Minimum direct gap and effective electron mass of crystals of four elements

Calculated values of the minimum direct gap and effective electron mass for 11 crystals of four elements are summarized below. The calculations used PBE as implemented in GPAW 26.7.0 with local orbitals. The mean atomic mass needs no calculation, since it follows from the chemical formula alone.

<table>
<tr><th>crystal</th><th>structure</th><th>minimum direct gap (eV)</th><th>electron mass (mₑ)</th><th>mean atomic mass (u)</th></tr>
<tr><td>Si2SnCO8</td><td>C2</td><td>2.834</td><td>0.69</td><td>26.2</td></tr>
<tr><td>Ca2GaCuSe4</td><td>I-42m</td><td>0.866</td><td>0.18</td><td>66.2</td></tr>
<tr><td>SiGeN2O</td><td>Cm</td><td>3.420</td><td>0.48</td><td>28.9</td></tr>
<tr><td>Be2InN2Cl</td><td>P-6m2</td><td>0.736</td><td>0.24</td><td>32.7</td></tr>
<tr><td>ScAgTeS</td><td>P1</td><td>1.268</td><td>0.92</td><td>78.1</td></tr>
<tr><td>YBe2N2Cl</td><td>P-6m2</td><td>1.436</td><td>1.01</td><td>28.4</td></tr>
<tr><td>MgZnSeS</td><td>P3m1</td><td>1.610</td><td>0.17</td><td>50.2</td></tr>
<tr><td>Mg2BeSeS2</td><td>P3m1</td><td>2.396</td><td>0.25</td><td>33.5</td></tr>
<tr><td>Zn4Te2SeS</td><td>P3m1</td><td>0.408</td><td>0.09</td><td>78.5</td></tr>
<tr><td>Y2SiGeO7</td><td>Cm</td><td>4.382</td><td>0.48</td><td>35.5</td></tr>
<tr><td>Mg4NbAlO8</td><td>I-4</td><td>3.460</td><td>5.69</td><td>24.7</td></tr>
</table>

The values of the effective electron mass span a range between Zn4Te2SeS, at 0.09 mₑ, and Mg4NbAlO8, at 5.69 mₑ. As a rule, though not without exceptions, the crystals with the higher mean atomic masses show the smaller effective electron masses.

Compared with Be2InN2Cl, ScAgTeS has a higher mean atomic mass (78.1 u versus 32.7 u) but an effective electron mass that is larger (0.92 mₑ versus 0.24 mₑ), contrary to the general tendency. Taking only the 3 crystals that contain magnesium, the mean effective electron mass comes to 2.04 mₑ. Over all other entries it is 0.51 mₑ.